### Calculated band gap, ionisation energy and electron affinity of films with (11-20) faces

The table holds calculated band gap, ionisation energy and electron affinity of 16 films with (11-20) faces. Method: PBEsol. Program: unnamed code.

```
crystal           crystal structure                    film  band gap (eV)  ionisation energy (eV)  electron affinity (eV)
Li2HCl(11-20)                  R-3m                  15.0 Å           3.67                     5.4                   1.781
Ca2NCl(11-20)                  R-3m                   5.4 Å           0.67                     2.8                   2.126
SnC(11-20)                 wurtzite         7.1 Å, H-capped           2.57                     4.8                   2.201
MgO(11-20)                 P6_3/mmc                   8.7 Å           3.05                     5.3                   2.256
GdScO3(11-20)                     –  7 Å, Sc at the surface           2.65                     5.0                   2.331
ScZnAlO4(11-20)                 R3m                   4.8 Å           2.90                     5.8                   2.880
Mg4Se3S(11-20)                P-6m2                  11.1 Å           2.22                     5.4                   3.187
SiGe2Sn(11-20)                 P3m1         8.2 Å, H-capped           1.18                     4.7                   3.496
K2ZnCdBi2(11-20)              P-6m2                   7.2 Å           0.23                     3.8                   3.550
Zn4CdS5(11-20)                  R3m                   7.7 Å           2.20                     6.1                   3.849
In4AsP3(11-20)                 P3m1                  10.5 Å           1.17                     5.2                   4.060
InCuO2(11-20)                  R-3m                   9.9 Å           0.30                     4.6                   4.315
SiGe2Pb(11-20)                 P3m1                   4.2 Å           0.38                     4.9                   4.483
GaInP2(11-20)                  P3m1                   6.0 Å           1.04                     5.5                   4.511
ZnHgSeS(11-20)                  R3m                  12.2 Å           0.93                     5.6                   4.720
AsP(11-20)                      R3m                   9.1 Å           0.15                     5.0                   4.825
```

The electron affinity is largest for AsP(11-20) (4.825 eV) and smallest for Li2HCl(11-20) (1.781 eV). A larger electron affinity mostly goes with a smaller band gap. Compare Mg4Se3S(11-20) and Ca2NCl(11-20). For Mg4Se3S(11-20), the electron affinity is 3.187 eV, for Ca2NCl(11-20) it is 2.126 eV. So the electron affinity of Mg4Se3S(11-20) is larger. But the band gap of Mg4Se3S(11-20), 2.22 eV, is larger than that of Ca2NCl(11-20), 0.67 eV. A further exception follows. GaInP2(11-20) has a larger electron affinity than K2ZnCdBi2(11-20) (4.511 eV against 3.550 eV). Its band gap is larger (1.04 eV against 0.23 eV). Split the table by whether the crystals contain phosphorus. The 3 that do have a mean electron affinity of 4.465 eV. The others have a mean of 3.167 eV.